The table holds the density of states near the Fermi level and work function of 9 films with (010) faces. All values are my own calculations with revPBE, run in SIESTA 5.4.2. The geometries come from an earlier relaxation with PBE.

```
crystal         crystal structure    film  DOS within 0.2 eV of the Fermi level (states/eV per atom)  work function (eV)
ZrHfN2(010)                  C2/m   8.1 Å                                                      0.559                2.62
Nb2V2CN3(010)                  Cm   6.1 Å                                                      0.553                3.41
HfPtSi2(010)               Pmn2_1  11.5 Å                                                      0.562                3.50
Mo2C(010)                    Pbcn   9.1 Å                                                      0.703                3.64
TiNbAl4(010)                 Amm2   5.9 Å                                                      0.749                3.82
TaIrSi2(010)               Pmn2_1  11.2 Å                                                      0.627                4.03
BaAu2PbO4(010)               C2/m   5.7 Å                                                      0.612                4.19
NiPtSiGe(010)              Pmc2_1   6.0 Å                                                      0.628                4.43
W4Mo(010)                    Fmmm   6.7 Å                                                      0.918                4.47
```

The density of states near the Fermi level ranges from 0.553 states/eV per atom for Nb2V2CN3(010) to 0.918 states/eV per atom for W4Mo(010). On the whole, the density of states near the Fermi level is higher where the work function is larger. Compare BaAu2PbO4(010) with Mo2C(010): the first has the larger work function (4.19 eV against 3.64 eV) and still the lower density of states near the Fermi level (0.612 states/eV per atom against 0.703 states/eV per atom). A similar work function does not mean a similar density of states near the Fermi level here: NiPtSiGe(010) has 4.43 eV and 0.628 states/eV per atom, W4Mo(010) has 4.47 eV and 0.918 states/eV per atom.